This table covers 9 crystals that contain fluorine. It gives their band gaps, calculated with LDA. The program was GPAW 26.7.0 with local orbitals. Structures: relaxed first with r2SCAN+D3(BJ), a separate method. Unlike the other columns, the mean atomic mass follows from the formula. LDA usually gives band gaps below the measured ones.

```
crystal    structure  mean atomic mass (u)  band gap (eV)
SiF4            C2/c                 20.82           7.89
GeF4            C2/c                 29.72           5.50
SnF4            C2/c                 38.94           3.00
SnF4          I4/mmm                 38.94           2.90
PbF4          I4/mmm                 56.64           1.89
PbF4            C2/c                 56.64           1.42
HgF      zinc blende                109.79           0.00
HgF         wurtzite                109.79           0.00
HgF        rock salt                109.79           0.00
```

One element moves down its group in the series SiF4 7.89 eV, GeF4 5.50 eV, SnF4 (C2/c) 3.00 eV, PbF4 (C2/c) 1.42 eV. The band gap decreases at every step. In most cases a larger band gap goes with a lower mean atomic mass. This is a tendency, not a law. Split the table. The 3 crystals that contain mercury average 0.00 eV in band gap. The others average 3.77 eV.